Calculated Fermi velocity and density of states near the Fermi level for crystals of two elements

Here we look at 16 crystals of two elements. Their Fermi velocity and density of states near the Fermi level were calculated with PBEsol, using SIESTA, and are given in the table. All crystal structures come from an earlier relaxation with r2SCAN. We did not need any calculation for the mean atomic mass, because it comes straight from the formula.

```
crystal  structure  mean Fermi velocity (×10⁵ m/s)  DOS within 0.2 eV of the Fermi level (states/eV per atom)  mean atomic mass (u)
LaBi     rock salt                             5.2                                                      0.153                 173.9
YC2         I4/mmm                             9.4                                                      0.254                  37.6
PtSi      wurtzite                             9.8                                                      0.302                 111.6
ZrN      rock salt                            10.5                                                      0.323                  52.6
LaC2        I4/mmm                             7.4                                                      0.342                  54.3
PtSi     NiAs type                             8.7                                                      0.361                 111.6
MoP        WC type                             6.1                                                      0.402                  63.5
PtAs     NiAs type                             6.6                                                      0.498                 135.0
TaMo2         Fmmm                             7.6                                                      0.519                 124.3
WMo3          P2/m                             7.1                                                      0.568                 117.9
TaW           Cmme                             5.9                                                      0.708                 182.4
LaAu2       P6/mmm                             4.8                                                      0.767                 177.6
AlRu3         Immm                             3.2                                                      0.927                  82.5
TaAu        P4/nmm                             2.9                                                      1.028                 189.0
MoP      rock salt                             3.8                                                      1.252                  63.5
PdPt        P4/mmm                             3.2                                                      1.899                 150.8
```

The highest density of states near the Fermi level we found belongs to PdPt, at 1.899 states/eV per atom. The lowest belongs to LaBi, at 0.153 states/eV per atom. In general, the Fermi velocity goes down as the density of states near the Fermi level goes up, although not in every case. This does not hold for TaMo2 and LaBi, though: the density of states near the Fermi level of TaMo2 is higher (0.519 states/eV per atom compared with 0.153 states/eV per atom), yet its Fermi velocity is higher than that of LaBi (7.6 ×10⁵ m/s compared with 5.2 ×10⁵ m/s).